# Calculated volume per atom and density of crystals that contain tantalum

In the table below, 13 crystals that contain tantalum are listed together with their volume per atom and density, which were calculated with PBE using Quantum ESPRESSO. The mean atomic mass is determined by the formula alone and does not come from the calculations. Slightly too large volumes, and therefore slightly too low densities, are usual for PBE.

| crystal | structure | volume per atom (Å³) | mean atomic mass (u) | density (g/cm³) |
|---|---|---|---|---|
| TiTa4WC6 | P3m1 | 10.9 | 85.6 | 13.03 |
| TaWMo2 | Heusler | 16.3 | 139.2 | 14.13 |
| TaNbW2 | C2/m | 17.0 | 160.4 | 15.66 |
| Ta6AuSb | Pm-3 | 18.3 | 175.6 | 15.93 |
| TaC | P6_3/mmc | 13.2 | 96.5 | 12.17 |
| Sr2LaTaAs4 | C2/m | 26.7 | 99.3 | 6.19 |
| TaNbP2 | P1 | 15.9 | 84.0 | 8.74 |
| TaMo5 | P4/mmm | 16.2 | 110.1 | 11.31 |
| Ta5N6 | P6_3/mcm | 11.2 | 89.9 | 13.36 |
| TaIrSi2 | Pmn2_1 | 14.5 | 107.3 | 12.30 |
| Ta3Nb3Sb2 | R32 | 18.5 | 133.1 | 11.92 |
| Ta2WMo2 | C2/m | 16.7 | 147.5 | 14.70 |
| Ta2Nb3C5 | R-3m | 11.2 | 70.1 | 10.35 |

For most entries, a higher mean atomic mass is accompanied by a larger volume per atom. This does not hold for TaWMo2 and Sr2LaTaAs4. The mean atomic mass of TaWMo2 is higher (139.2 u against 99.3 u), but its volume per atom is smaller (16.3 Å³ against 26.7 Å³). The tendency is also not followed by TaNbW2 and Ta3Nb3Sb2. For TaNbW2, the mean atomic mass (160.4 u) is higher than for Ta3Nb3Sb2 (133.1 u), but the volume per atom (17.0 Å³) is smaller than for Ta3Nb3Sb2 (18.5 Å³).